**Band gap and mean nearest-neighbour distance of sheets that contain selenium**

Calculated band gap and mean nearest-neighbour distance for 19 sheets that contain selenium. Method LDA, program SIESTA 5.4.2.

| crystal | form | band gap (eV) | mean nearest-neighbour distance (Å) |
|---|---|---|---|
| Al3GaIn2Te2Se4 | single layer | 1.949 | 2.5209 |
| GaIn3Se3S | single layer | 1.757 | 2.5097 |
| GaIn3Se4 | single layer | 1.667 | 2.5682 |
| Al2TeSe | single layer | 1.534 | 2.5398 |
| Pt2Se3S | single layer | 1.361 | 2.4429 |
| PtSn3Se6S2 | single layer | 0.883 | 2.5381 |
| BiSb3Te3Se3 | single layer | 0.824 | 2.8721 |
| Bi2TeSe2 | parallel, Se over Se | 0.783 | 2.9356 |
| PtSe2 | parallel, Se over Pt | 0.605 | 2.5137 |
| GaInSe2 | 4 layers | 0.532 | 2.5494 |
| As2Se3 | 2 layers | 0.404 | 2.6709 |
| Ta2PdSeS5 | single layer | 0.000 | 2.3970 |
| TaSnSe2S2 | single layer | 0.000 | 2.5067 |
| GaAuSeS | single layer | 0.000 | 2.4193 |
| ScSbTeSe2 | 2 layers | 0.000 | 2.7797 |
| TaSbSe4 | single layer | 0.000 | 2.6088 |
| SnTeSe | single layer | 0.000 | 2.8700 |
| Ga2TeSe2 | single layer | 0.000 | 2.5854 |
| V2TeSeS2 | single layer | 0.000 | 2.4016 |

Checked mean nearest-neighbour distance against band gap: no clear connection in these data. The largest mean nearest-neighbour distance belongs to Bi2TeSe2 (2.9356 Å) and the smallest to Ta2PdSeS5 (2.3970 Å).